## Formation energy and band gap computed for crystals of space group P2

For this table I ran Quantum ESPRESSO 7.5 with PBE on 11 crystals of space group P2 and took their formation energy and band gap from the output.

| crystal | formation energy (eV/atom) | band gap (eV) |
|---|---|---|
| ZrSiGeO6 | -2.521 | 4.426 |
| SiGeCO6 | -1.651 | 4.237 |
| TiSiCO6 | -2.189 | 3.664 |
| MgHgW2O8 | -1.933 | 2.365 |
| NaAlMo2O8 | -2.126 | 2.318 |
| SiGe2SnO8 | -1.746 | 1.867 |
| Ba2ZnHgO4 | -1.729 | 1.674 |
| AlAgMo2O8 | -1.840 | 1.042 |
| HfTiSi2Ge2 | -0.452 | 0.000 |
| HfTi2VSe8 | -0.850 | 0.000 |
| ZrMoSi4 | -0.478 | 0.000 |

As far as I can see, band gap tends to drop as formation energy rises in this set. I'd point out SiGeCO6 and NaAlMo2O8 as a counterexample. SiGeCO6 has a formation energy of -1.651 eV/atom and NaAlMo2O8 one of -2.126 eV/atom, while their band gaps are 4.237 eV and 2.318 eV, so the band gap of SiGeCO6 is larger.

The spread in formation energy is set by HfTiSi2Ge2, at -0.452 eV/atom, and ZrSiGeO6, at -2.521 eV/atom. Among the 8 crystals that contain oxygen, the mean formation energy is -1.967 eV/atom, compared with -0.593 eV/atom for the remaining ones. I would expect the measured band gaps to be larger, since PBE usually underestimates them.